Lattice parameter a and band gap for crystals of space group P6_3mc

We calculated lattice parameter a and band gap for 10 crystals of space group P6_3mc. The method was PBE+D3(BJ). The program was CP2K. The results are listed below.

| crystal | a (Å) | band gap (eV) |
|---|---|---|
| AlGa2N3 | 3.173 | 2.42 |
| AlGa2P3 | 3.848 | 1.45 |
| MgZn2O3 | 3.285 | 1.32 |
| ZnTe | 4.321 | 1.31 |
| AlGa2As3 | 4.010 | 0.66 |
| GaInSe2 | 3.904 | 0.37 |
| AlGa2Sb3 | 4.340 | 0.20 |
| Ga2InSb3 | 4.439 | 0.00 |
| Ga2InAs3 | 4.114 | 0.00 |
| AlGa2Bi3 | 4.508 | 0.00 |

The lattice parameter a ranges from 3.173 Å for AlGa2N3 to 4.508 Å for AlGa2Bi3. Where the band gap is larger, the lattice parameter a is usually smaller. ZnTe and GaInSe2 run against this tendency. The band gap of ZnTe is larger, at 1.31 eV against 0.37 eV. Yet its lattice parameter a is larger, at 4.321 Å against 3.904 Å. MgZn2O3 and ZnTe share almost the same band gap: 1.32 eV against 1.31 eV. Their lattice parameter a differs clearly: 3.285 Å against 4.321 Å.